We calculated the density and lattice parameter a of 7 crystals of space group I-4m2 that contain selenium with MACE-MPA-0+D3(BJ), using MACE 0.3.16. The results are collected in the table. Mind that the mean atomic mass is not calculated here. It is fixed by the chemical formula.

```
crystal,density (g/cm³),mean atomic mass (u),a (Å)
Hg5SeS4,7.5,121.0,4.2208
Zn4CdSe5,5.3,76.9,4.0579
CdHg4Se5,7.4,131.0,4.3770
Cd3Te2Se,5.6,111.9,4.5351
ZnCd2Se3,5.5,87.9,4.1990
Be4CdSe5,4.8,54.3,3.7209
ZrHfSe4,6.4,97.6,5.2718
```

There is a tendency for the density to be higher when the mean atomic mass is higher. Compare CdHg4Se5 with Hg5SeS4. The mean atomic mass of CdHg4Se5 is higher (131.0 u against 121.0 u), while its density is lower (7.4 g/cm³ against 7.5 g/cm³), contrary to the tendency. The highest density in the table belongs to Hg5SeS4, at 7.5 g/cm³. The lowest belongs to Be4CdSe5, at 4.8 g/cm³.